**Computed minimum direct gaps of selected crystals of space group R-3m**

Listed below are the calculated minimum direct gaps of 12 crystals of space group R-3m. The calculations were done with HSE06@PBE in GPAW. We did not relax the structures again. They had already been relaxed with PBE. Unlike the other columns, the mean atomic mass does not come from the calculations but simply from the formula.

```
crystal	minimum direct gap (eV)	mean atomic mass (u)
MgZnO2	4.56	30.42
LiYS2	4.09	39.99
B6P	3.48	13.69
YAlN2	3.43	35.98
Al4C3	3.00	20.57
BaMgSe2	2.75	79.89
AlIn3Cd2O8	2.47	51.73
Pb4BiSb3O14	2.24	73.96
Cs4NbBiCl12	1.93	69.94
KBiTe2	1.78	125.82
ZrSn3S8	1.61	58.65
LiBiSe2	1.47	93.47
```

At the two ends of the range in minimum direct gap are MgZnO2, with 4.56 eV, and LiBiSe2, with 1.47 eV. In most cases, a higher mean atomic mass goes together with a smaller minimum direct gap. LiYS2 is an exception to this trend: its mean atomic mass is higher than that of Al4C3 (39.99 u against 20.57 u), yet its minimum direct gap is larger (4.09 eV against 3.00 eV).